## On the static permittivity, formation energy and electronic permittivity of crystals of space group Cm that contain tellurium

The table below lists the static permittivity, formation energy and electronic permittivity of 6 crystals of space group Cm that contain tellurium. All values were calculated with PBEsol using the unnamed plane-wave code.

| crystal | static relative permittivity | formation energy (eV/atom) | electronic relative permittivity |
|---|---|---|---|
| MgCdTe2 | 9.54 | −0.6015 | 6.9 |
| Mg3Be2CdTe6 | 9.07 | −0.5466 | 6.8 |
| Ga3InTe2S4 | 9.67 | −0.5448 | 6.7 |
| AlGa3Te2S4 | 9.35 | −0.6457 | 6.6 |
| Mg4Te3S | 8.14 | −0.9428 | 5.4 |
| Mg4TeS3 | 7.44 | −1.2361 | 4.6 |

Of all entries, the formation energy of Ga3InTe2S4 is the highest, with −0.5448 eV/atom. The formation energy of Mg4TeS3 is the lowest, with −1.2361 eV/atom. A tendency is seen for the formation energy to increase with the static permittivity: crystals with a higher static permittivity mostly show a higher formation energy. Comparison of MgCdTe2 with Mg3Be2CdTe6 shows a departure from this pattern. The static permittivity of MgCdTe2 is higher (9.54 compared with 9.07), whereas its formation energy is lower (−0.6015 eV/atom compared with −0.5466 eV/atom).